The table below lists the density of states near the Fermi level and formation energy of 7 crystals of space group Immm that contain nickel, calculated with LDA in SIESTA. The mean atomic mass is listed for reference and follows from the formula, not from any calculation.

| crystal | DOS within 0.2 eV of the Fermi level (states/eV per atom) | mean atomic mass (u) | formation energy (eV/atom) |
|---|---|---|---|
| NiRu2Si6 | 0.4 | 47.70 | -0.4150 |
| Al2Ni | 0.3 | 37.55 | -0.4098 |
| NiPd2Si6 | 0.3 | 48.89 | -0.3168 |
| VNi2 | 0.8 | 56.11 | -0.2822 |
| Sc3NiC4 | 0.3 | 30.20 | -0.5712 |
| FeNi4 | 1.2 | 58.12 | -0.0330 |
| Co2NiSi6 | 0.2 | 38.34 | -0.5948 |

The formation energy and the mean atomic mass broadly follow each other in this table: where one is higher, the other is mostly higher. Against the tendency, the mean atomic mass of Al2Ni is lower than that of NiRu2Si6 (37.55 u against 47.70 u), even though Al2Ni has the higher formation energy (-0.4098 eV/atom against -0.4150 eV/atom). Of all entries, FeNi4 has the highest formation energy (-0.0330 eV/atom), while Co2NiSi6 has the lowest (-0.5948 eV/atom).